Below are the effective electron mass, density and minimum direct gap of 11 crystals that contain tin. These were computed, not measured. We used LDA as run in VASP. The mean atomic mass in the table followed directly from each formula. LDA tends to underestimate volumes a little. The densities are then a little too high.

```
crystal      structure  electron mass (mₑ)  density (g/cm³)  minimum direct gap (eV)  mean atomic mass (u)
Sn5Se2S8          P3m1               0.327              5.0                      1.1                  67.2
Na2SnBiAsS6         P3               0.471              4.3                      1.4                  58.3
Ba2ZrSnO6       P4/mmm               0.402              6.8                      3.8                  58.1
GeSn5N8            I-4               0.089              6.7                      0.5                  55.6
GeSnS4            P3m1               0.318              4.4                      0.7                  53.3
Ba2Si2SnO8        P4bm               0.442              5.1                      3.0                  44.4
Ge5SnN8            I-4               0.204              6.0                      1.6                  42.4
Ge5SnN8           R-3m               0.212              6.8                      1.5                  42.4
SnSiO4            Ima2               0.730              2.5                      2.5                  35.1
Ti3SnO8           P3m1               1.292              2.2                      3.6                  32.5
Si7SnC8           P3m1               0.410              3.9                      2.3                  25.7
```

We saw a tendency in the table. Where the density was higher, the effective electron mass was mostly smaller. The tendency failed for Ba2ZrSnO6 and Ge5SnN8 (I-4). Ba2ZrSnO6 had a higher density (6.8 g/cm³ against 6.0 g/cm³). But its effective electron mass of 0.402 mₑ was larger than the 0.204 mₑ of Ge5SnN8 (I-4). Among the crystals that contain nitrogen, 3 in all, the density averaged 6.5 g/cm³. The remaining crystals averaged 4.3 g/cm³.